Calculations with MEAM in LAMMPS 22 Jul 2025 supply the density and lattice parameter b of 10 crystals of space group Immm, which the following table sets side by side.

| crystal | density (g/cm³) | b (Å) |
|---|---|---|
| Ni2Pd | 10.0 | 3.627 |
| Al6Co | 3.5 | 3.811 |
| Co2Ni3 | 8.9 | 3.541 |
| Co2Pd | 10.0 | 3.684 |
| Fe3Ni2 | 8.2 | 3.701 |
| Ni6Pd | 9.4 | 3.542 |
| Ni2Pt | 14.1 | 3.584 |
| Cu2Pt | 13.7 | 3.633 |
| NiCu2 | 8.9 | 3.587 |
| Pt2Mo | 18.1 | 3.933 |

Between Co2Ni3, at 3.541 Å, and Pt2Mo, at 3.933 Å, lie the lattice parameters b of all the other crystals. The densities scatter without a clear trend when we order the crystals by lattice parameter b.